Band gap, density and mean nearest-neighbour distance of crystals that contain selenium

Below are the band gap, density and mean nearest-neighbour distance of 12 crystals that contain selenium. They were calculated with PBE+D4. The program was CP2K. The mean atomic mass is fixed by the composition. It was not calculated.

| crystal | band gap (eV) | density (g/cm³) | mean atomic mass (u) | mean nearest-neighbour distance (Å) |
|---|---|---|---|---|
| Cd2Hg2Te2SeS (Pmm2) | 0.000 | 6.6 | 124.03 | 2.67 |
| Cu2AuAsSe4 (P-42m) | 0.000 | 6.5 | 89.36 | 2.43 |
| Cu2AuAsSe3S (Cm) | 0.000 | 6.4 | 83.49 | 2.34 |
| BiSb3TeSe2S3 (Cm) | 0.154 | 6.0 | 95.60 | 2.79 |
| ZnCd3Te2Se2 (Cmm2) | 0.503 | 5.6 | 101.97 | 2.60 |
| ZnCd3Te2Se2 (Pm) | 0.388 | 5.6 | 101.97 | 2.61 |
| ZnCdTeSe (Pmm2) | 0.593 | 5.6 | 96.09 | 2.61 |
| ZnCdSe2 (R3m) | 0.663 | 5.4 | 83.93 | 2.51 |
| Zn8Te4SeS3 (I-4m2) | 0.897 | 5.2 | 75.54 | 2.44 |
| GaSe (R3m) | 0.702 | 5.1 | 74.35 | 2.46 |
| Cd4SeS3 (P-43m) | 0.887 | 4.9 | 78.10 | 2.57 |
| Li3PSe3S (Cm) | 1.925 | 3.1 | 40.10 | 2.26 |

The largest mean nearest-neighbour distance belongs to BiSb3TeSe2S3. The smallest mean nearest-neighbour distance belongs to Li3PSe3S. As a rule, a larger mean nearest-neighbour distance goes with a higher mean atomic mass in this table. Compare GaSe with Cu2AuAsSe3S. The mean nearest-neighbour distance is larger for GaSe (2.46 Å against 2.34 Å). The mean atomic mass is lower for GaSe (74.35 u against 83.49 u). This runs against the tendency.